### Density and volume per atom for elemental crystals

Calculated values of density and volume per atom are given below for 10 elemental crystals. All calculations used PBE and were run in VASP 6.6.1.

| crystal | structure | density (g/cm³) | volume per atom (Å³) |
|---|---|---|---|
| Cs | Cc | 1.90 | 116.2 |
| Ba | Fmmm | 3.60 | 63.4 |
| Ge | P6mm | 4.29 | 28.1 |
| Sc | Cmcm | 3.02 | 24.7 |
| Zr | P-6m2 | 6.47 | 23.4 |
| Si | P4_322 | 2.02 | 23.1 |
| P | Pbcm | 2.48 | 20.7 |
| Ge | P3_212 | 6.02 | 20.0 |
| B | P3_112 | 2.08 | 8.6 |
| C | P3_212 | 3.63 | 5.5 |

At the top of the range for density is Zr, with 6.47 g/cm³. At the bottom is Cs, with 1.90 g/cm³. For this set of crystals, knowing the density gives little guide to the volume per atom. Density is obtained by dividing the mean atomic mass by the volume per atom. If these are in u and Å³, a factor of 1.6605 converts the result to g/cm³. The density hardly differs between Ba and C (3.60 g/cm³, 3.63 g/cm³), whereas the volume per atom does (63.4 Å³, 5.5 Å³).